Computed lattice parameter a, shear modulus and formation energy in crystals with the zinc-blende structure

The table lists 15 crystals with the zinc-blende structure with their lattice parameter a, shear modulus and formation energy, all calculated with SevenNet-l3i5 in SevenNet.

| crystal | a (Å) | shear modulus (GPa) | formation energy (eV/atom) |
|---|---|---|---|
| ZnS | 5.450 | 30 | -0.82 |
| ZnSe | 5.740 | 21 | -0.72 |
| ZnO | 4.628 | 39 | -1.43 |
| BP | 4.545 | 55 | -0.42 |
| ScN | 4.895 | 46 | -1.65 |
| PtSi | 5.423 | 4 | -0.43 |
| TaC | 4.836 | 52 | -0.13 |
| TiC | 4.732 | 44 | -0.16 |
| GeSn | 6.139 | 16 | 0.01 |
| AlN | 4.401 | 112 | -1.44 |
| InAs | 6.192 | 21 | -0.23 |
| InSb | 6.645 | 12 | -0.11 |
| SiC | 4.380 | 125 | -0.27 |
| InP | 5.955 | 38 | -0.22 |
| BAs | 4.820 | 58 | -0.03 |

The shear modulus ranges from 4 GPa for PtSi up to 125 GPa for SiC. As a tendency, the crystals with the larger lattice parameters a are those with the lower shear moduli, with some exceptions. Compare InAs and PtSi: the lattice parameter a is 6.192 Å for InAs and 5.423 Å for PtSi, while the shear modulus is 21 GPa and 4 GPa. So here the larger lattice parameter a goes with the higher shear modulus. Split by whether they contain carbon, the crystals give mean shear moduli of 74 GPa (the 3 that do) and 38 GPa (the rest).